The maximum shift of a host atom and gap between filled and empty levels below were calculated for 18 sulfur interstitials with rev-vdW-DF2, using VASP.

```
crystal	crystal structure	defect	max. shift of a host atom (Å)	gap between filled and empty levels (eV)
Mo2TeS3	P3m1	S interstitial, cell of 25 atoms	1.3	0.000
WMoTe3S	P3m1	S interstitial, cell of 25 atoms	0.3	0.000
Mo2Te3S	P3m1	S interstitial, cell of 25 atoms	1.6	0.000
Mo4Se5S3	P3m1	S interstitial, cell of 37 atoms	1.6	0.038
TiS2	CdI2 type	S interstitial, +1% biaxial strain in the (0001) plane, cell of 28 atoms	1.0	0.124
HfSeS	P3m1	S interstitial, cell of 46 atoms	1.1	0.222
PdPtSe3S	P2_1	S interstitial, cell of 25 atoms	1.0	0.390
MoSeS	P-3m1	S interstitial, cell of 37 atoms	1.5	0.391
Mo2Se3S	P3m1	S interstitial, cell of 25 atoms	1.5	0.399
WMoS4	P-6m2	S interstitial, cell of 25 atoms	1.0	0.492
W4Se7S	P3m1	S interstitial, cell of 37 atoms	1.5	0.520
WSeS	P3m1	S interstitial, cell of 37 atoms	1.5	0.546
MoS2	P6_3/mmc	S interstitial, cell of 25 atoms	1.0	0.579
CdPbSeS	R3m	S interstitial, cell of 29 atoms	0.7	0.718
WS2	P6_3/mmc	S interstitial, cell of 25 atoms	1.0	0.817
Sb4Se3S3	Pm	S interstitial, cell of 41 atoms	1.0	0.889
BiSI	Pnma	S interstitial, cell of 25 atoms	0.7	1.080
Al4Se3S	Cm	S interstitial, cell of 33 atoms	2.9	1.284
```

In this table, gap between filled and empty levels and maximum shift of a host atom show no clear relation. Mean gap between filled and empty levels: 0.000 eV for the 3 crystals that contain tellurium, 0.566 eV for the others.